### Computed density and volume per atom for crystals of space group P4/mmm that contain ruthenium

The table lists the density and volume per atom of 7 crystals of space group P4/mmm that contain ruthenium, all calculated with vdW-DF-cx in VASP.

```
crystal   density (g/cm³)  volume per atom (Å³)
AlGaRu2              9.29                  13.4
TaAl2Ru3            10.55                  14.1
Ti2TaRu3            10.98                  14.6
In2Ru                8.78                  20.9
Al2NiRu              7.07                  12.5
TaNb2Ru3            11.90                  15.6
Ga2Ru                8.00                  16.7
```

In2Ru has the largest volume per atom in the table, 20.9 Å³, and Al2NiRu the smallest, 12.5 Å³. Knowing the density of a crystal here tells little about its volume per atom.

To obtain the density in g/cm³, one divides the mean atomic mass in u by the volume per atom in Å³ and multiplies the result by 1.6605. Of the crystals in the table, 3 contain aluminium. Their mean volume per atom is 13.3 Å³, against 16.9 Å³ for the remainder.